This table gathers calculated maximum gap near the Fermi level and maximum shift of a host atom for 13 hydrogen interstitials. The calculations were done in VASP with PBE.

```json
[
  {"crystal": "WO3", "crystal structure": "ReO3 type", "defect": "H interstitial, cell of 33 atoms", "max. gap near the Fermi level (eV)": 0.23, "max. shift of a host atom (Å)": 0.005},
  {"crystal": "HfSnS4", "crystal structure": "Imma", "defect": "H interstitial, cell of 25 atoms", "max. gap near the Fermi level (eV)": 0.34, "max. shift of a host atom (Å)": 0.222},
  {"crystal": "Sc3AlN4", "crystal structure": "I4/mmm", "defect": "H interstitial, cell of 33 atoms", "max. gap near the Fermi level (eV)": 0.39, "max. shift of a host atom (Å)": 0.337},
  {"crystal": "MgPb2Se2S", "crystal structure": "P-3m1", "defect": "H interstitial, cell of 25 atoms", "max. gap near the Fermi level (eV)": 0.45, "max. shift of a host atom (Å)": 0.261},
  {"crystal": "Ga2AsP", "crystal structure": "P-4m2", "defect": "H interstitial, cell of 33 atoms", "max. gap near the Fermi level (eV)": 0.81, "max. shift of a host atom (Å)": 0.456},
  {"crystal": "Al2GaAs2P", "crystal structure": "Pm", "defect": "H interstitial, cell of 25 atoms", "max. gap near the Fermi level (eV)": 0.92, "max. shift of a host atom (Å)": 0.532},
  {"crystal": "Al6AsP5", "crystal structure": "Pmm2", "defect": "H interstitial, cell of 25 atoms", "max. gap near the Fermi level (eV)": 0.93, "max. shift of a host atom (Å)": 0.933},
  {"crystal": "HfTiO4", "crystal structure": "I-4m2", "defect": "H interstitial, cell of 31 atoms", "max. gap near the Fermi level (eV)": 1.23, "max. shift of a host atom (Å)": 0.101},
  {"crystal": "ScAlInN3", "crystal structure": "P3m1", "defect": "H interstitial, cell of 25 atoms", "max. gap near the Fermi level (eV)": 1.66, "max. shift of a host atom (Å)": 0.230},
  {"crystal": "MgO", "crystal structure": "rock salt", "defect": "H interstitial, cell of 33 atoms", "max. gap near the Fermi level (eV)": 2.03, "max. shift of a host atom (Å)": 0.113},
  {"crystal": "HfSi2SnO8", "crystal structure": "I-4m2", "defect": "H interstitial, cell of 37 atoms", "max. gap near the Fermi level (eV)": 2.57, "max. shift of a host atom (Å)": 0.442},
  {"crystal": "SiGeO4", "crystal structure": "Cmmm", "defect": "H interstitial, cell of 25 atoms", "max. gap near the Fermi level (eV)": 2.71, "max. shift of a host atom (Å)": 0.193},
  {"crystal": "Si3N4", "crystal structure": "I-43d", "defect": "H interstitial, cell of 29 atoms", "max. gap near the Fermi level (eV)": 3.96, "max. shift of a host atom (Å)": 0.091}
]
```

- The maximum shift of a host atom spans from 0.005 Å for the H interstitial in WO3 to 0.933 Å for the H interstitial in Al6AsP5.
- Knowing the maximum shift of a host atom of a crystal here tells us little about its maximum gap near the Fermi level.
- The 3 crystals that contain phosphorus have a mean maximum shift of a host atom of 0.640 Å, the others one of 0.200 Å.